## Table of Fermi velocities for crystals that contain zirconium

This entry lists 9 crystals that contain zirconium together with their Fermi velocities, which I obtained from PBE calculations in SIESTA. Before these calculations I relaxed the structures with PBEsol. The mean atomic mass is not a result of the calculations. It follows directly from the formula.

```
crystal     structure  mean Fermi velocity (×10⁵ m/s)  mean atomic mass (u)
ZrMoN2          P-3m1                             3.5                  53.8
ZrCoSb   half-Heusler                             1.3                  90.6
ZrSe2        fluorite                             3.2                  83.1
ZrTi             Pmmn                             2.6                  69.5
ZrMoN2           R-3m                             4.9                  53.8
ZrMoP2          P-6m2                             2.7                  62.3
ZrS2         fluorite                             3.3                  51.8
ZrVC2            R-3m                             4.1                  41.5
ZrAu2          I4/mmm                             2.4                 161.7
```

There is a tendency for the Fermi velocity to be lower in crystals whose mean atomic mass is higher, but it does not hold for every pair. ZrMoN2 (R-3m) does not fit this: its mean atomic mass is higher than that of ZrS2 (53.8 u against 51.8 u), yet its Fermi velocity is higher (4.9 ×10⁵ m/s against 3.3 ×10⁵ m/s). The 3 crystals that contain molybdenum have a mean Fermi velocity of 3.7 ×10⁵ m/s, the others one of 2.8 ×10⁵ m/s.